The table below lists the minimum optical phonon frequency, maximum zone-centre phonon frequency without LO shift and formation energy of 6 crystals of space group P-43m, all of which were calculated with SG4 in VASP.

```
crystal   min. optical phonon at Γ (cm⁻¹)  max. phonon at Γ, no LO shift (cm⁻¹)  formation energy (eV/atom)
ZnHg3Te4                             16.7                                166.68                      -0.170
Ga3InAs4                             53.1                                251.60                      -0.223
Ga3InSb4                             38.7                                208.98                      -0.046
Hg3PbTe4                             11.1                                120.83                      -0.063
Ga3InP4                              76.0                                357.19                      -0.295
MgHg3Te4                             16.5                                243.23                      -0.263
```

The two ends of the range of formation energy are Ga3InSb4, with the highest formation energy of -0.046 eV/atom, and Ga3InP4, with the lowest formation energy of -0.295 eV/atom. Crystals with a higher maximum zone-centre phonon frequency without LO shift tend to have a lower formation energy, although this is a general tendency and not a strict rule. When Ga3InAs4 and MgHg3Te4 are compared, the tendency is reversed: Ga3InAs4 has the higher maximum zone-centre phonon frequency without LO shift, 251.60 cm⁻¹ against 243.23 cm⁻¹, yet its formation energy is higher, -0.223 eV/atom against -0.263 eV/atom. For the series Ga3InP4 -0.295 eV/atom, Ga3InAs4 -0.223 eV/atom, Ga3InSb4 -0.046 eV/atom, in which a single element moves down its group of the periodic table, each step brings an increase in formation energy.